The following table holds calculated band gap, electron affinity and ionisation energy for 7 sheets that contain selenium. We run all calculations with r2SCAN+rVV10 in VASP. All structures come from a prior relaxation with rVV10.

| crystal | form | band gap (eV) | electron affinity (eV) | ionisation energy (eV) |
|---|---|---|---|---|
| PbAs2Te2Se2 | 2 layers | 0.590 | 4.53 | 5.12 |
| GaAsP2Se6 | 2 layers | 0.866 | 4.38 | 5.25 |
| GeSnSb4Se8 | 2 layers | 0.393 | 4.94 | 5.34 |
| WSe2 | 3 layers | 1.269 | 3.87 | 5.14 |
| HfIn2Se3 | single layer | 0.692 | 3.69 | 4.38 |
| GeSe | 3 layers | 1.238 | 3.69 | 4.93 |
| PtGeSe2S2 | 2 layers | 1.062 | 4.94 | 6.00 |

In most cases, a larger electron affinity goes together with a higher ionisation energy. The tendency does not hold for PbAs2Te2Se2 and GaAsP2Se6. With 4.53 eV against 4.38 eV, PbAs2Te2Se2 has the larger electron affinity, yet its ionisation energy (5.12 eV) is lower than that of GaAsP2Se6 (5.25 eV).